In the table, calculated values of the density and mean nearest-neighbour distance are given for 11 crystals of space group C2/m that contain oxygen. The calculations were performed with SevenNet 0.13.0 at the SevenNet-l3i5 level. The column for the mean atomic mass is given by the formula and does not depend on the calculations.

```
crystal     mean atomic mass (u)  density (g/cm³)  mean nearest-neighbour distance (Å)
Zn2P2O7                    27.70             4.11                                1.633
VZn2AsO7                   33.51             4.43                                1.788
CdSiO3                     37.70             5.67                                1.825
TaVO5                      44.56             5.64                                1.860
Sc2FeRuO6                  34.28             4.66                                1.966
Sr2TiSnO6                  43.78             5.59                                2.103
CdNi3O4                    44.06             7.05                                2.125
Na2IrO3                    47.70             6.73                                2.144
Ba3CdFe2O6                 61.01             6.00                                2.249
Ce3ZrO8                    53.30             6.79                                2.287
Na2LaYO4                   42.22             4.54                                2.378
```

Crystals with a higher mean atomic mass tend to have a larger mean nearest-neighbour distance as well. A departure from this tendency is seen for TaVO5 and Na2LaYO4. Although the mean atomic mass of TaVO5 (44.56 u) is higher than that of Na2LaYO4 (42.22 u), its mean nearest-neighbour distance is smaller, at 1.860 Å against 2.378 Å. The mean nearest-neighbour distance ranges from 1.633 Å for Zn2P2O7 to 2.378 Å for Na2LaYO4.

The possibility of making all of these crystals is not shown by these calculations, and some of the crystals exist only on paper.